# Calculated change in volume per atom, distance to the site's neighbours and substitution energy for point defects in crystals that contain copper

In the following table, 10 point defects in crystals that contain copper are compared by their change in volume per atom, distance to the site's neighbours and substitution energy. These values come from calculations with PET-OMat-S in UPET.

| crystal | crystal structure | defect | change in volume (%) | mean distance to neighbours (Å) | substitution energy (eV) |
|---|---|---|---|---|---|
| GaCuTe2 | R3m | Mg-doped, cell of 28 atoms | 2.8 | 2.7929 | -1.0 |
| Cu2GeS3 | Imm2 | Si-doped, cell of 30 atoms | -1.0 | 2.1848 | -0.7 |
| GaCuSe2 | P3m1 | Zn-doped, cell of 36 atoms | -0.6 | 2.5186 | -0.6 |
| Cu2AgSn | P-6m2 | In-doped, cell of 32 atoms | 0.1 | 2.7186 | 0.1 |
| TaCu3S4 | P-43m | Se-doped, cell of 32 atoms | 0.6 | 2.4829 | 0.2 |
| Cu3Au | Cu3Au type | Hg-doped, cell of 32 atoms | 0.8 | 2.6980 | 0.8 |
| Al5Cu3Ru2 | P4/mmm | Zn-doped, cell of 40 atoms | 0.2 | 2.7925 | 1.6 |
| CuAsS | Pnma | N-doped, cell of 24 atoms | -3.8 | 1.9321 | 1.8 |
| La3CuGeSe7 | P6_3 | P-doped, cell of 24 atoms | -1.1 | 2.2494 | 1.8 |
| Cu | fcc | Mo-doped, cell of 27 atoms | 2.0 | 2.5914 | 1.9 |

Looking at the change in volume per atom, the two ends of the range are Mg-doped GaCuTe2 with 2.8 % and N-doped CuAsS with -3.8 %. On the whole, the distance to the site's neighbours tends to be larger where the change in volume per atom is larger. Mo-doped Cu and Zn-doped Al5Cu3Ru2 go against this tendency. Mo-doped Cu has the larger change in volume per atom of the two (2.0 % against 0.2 %), but its distance to the site's neighbours (2.5914 Å) is smaller than that of Zn-doped Al5Cu3Ru2 (2.7925 Å). The mean change in volume per atom is -1.4 % for the 3 crystals that contain sulfur and 0.6 % for the others. The defects are neutral, and their energies are given for atoms exchanged with the pure elements.